This page collects net spin moment per atom and density of states near the Fermi level for 12 films with (100) faces. All values come from HSE06 calculations in the unnamed plane-wave code. All structures come from a prior relaxation with PBEsol.

```
crystal            crystal structure                     film  net moment per atom (μB)  DOS within 0.2 eV of the Fermi level (states/eV per atom)
Ti2GaIn4(100)                      –  10 Å, Ga at the surface                      0.31                                                        0.4
Zn2CdRu(100)                       –   7 Å, Cd at the surface                      0.20                                                        0.2
NbNiGe2(100)                  P4/nmm                   11.0 Å                      0.24                                                        0.3
Ta5V3Pd(100)                       –   10 Å, V at the surface                      0.77                                                        0.7
Hf3TiTa2Si4(100)                   –  14 Å, Ti at the surface                      0.16                                                        0.4
AlCo3Cu5(100)                      –   8 Å, Co at the surface                      0.65                                                        0.3
LiZn2Ru(100)                       –   7 Å, Li at the surface                      0.22                                                        0.3
Ti2Co(100)                    I4/mmm                   11.8 Å                      0.32                                                        0.4
Fe2B(100)                     I4/mcm                    7.5 Å                      1.69                                                        0.3
Sr2CoCu2S2O2(100)             I4/mmm                    3.8 Å                      0.31                                                        0.2
Al4Co3Ni2Ru3(100)               P2/m                   12.1 Å                      0.53                                                        0.3
Zn2AgRu(100)                       –   7 Å, Ag at the surface                      0.28                                                        0.3
```

Of all crystals in the table, Fe2B(100) has the largest net spin moment per atom (1.69 μB) and Hf3TiTa2Si4(100) the smallest (0.16 μB). Across the table, density of states near the Fermi level and net spin moment per atom vary without a clear pattern between them.